Values of formation energy, lattice parameter a and density of states near the Fermi level for 8 crystals of space group P4mm that contain phosphorus are given below. They were calculated with VASP at the PBE level.

```
crystal   formation energy (eV/atom)  a (Å)  DOS within 0.2 eV of the Fermi level (states/eV per atom)
Ta4PBr                       -0.2628   3.35                                                      0.652
CoPO3                        -0.5339   3.57                                                      0.571
Zn2PbSbP                      0.0643   4.08                                                      0.373
Cu2PbAsP                      0.0708   3.79                                                      0.367
Zn2SnSbP                      0.1111   4.09                                                      0.330
Zn2GeSbP                      0.1933   3.98                                                      0.328
ScB5P                         0.0363   4.10                                                      0.315
BaPd2AsP                     -0.7824   4.35                                                      0.314
```

Ta4PBr has the highest density of states near the Fermi level in the table, at 0.652 states/eV per atom. BaPd2AsP has the lowest, at 0.314 states/eV per atom. Where the lattice parameter a is larger, the density of states near the Fermi level is mostly lower.

Compare Zn2PbSbP with Cu2PbAsP. The lattice parameter a is 4.08 Å for Zn2PbSbP and 3.79 Å for Cu2PbAsP. The density of states near the Fermi level is 0.373 states/eV per atom for Zn2PbSbP and 0.367 states/eV per atom for Cu2PbAsP, so Zn2PbSbP has the higher density of states near the Fermi level despite its larger lattice parameter a. Down the group, with only one element changed, the density of states near the Fermi level rises steadily: Zn2GeSbP 0.328 states/eV per atom, Zn2SnSbP 0.330 states/eV per atom, Zn2PbSbP 0.373 states/eV per atom.

These calculations do not tell us whether each crystal can be made. Some of them exist only on paper.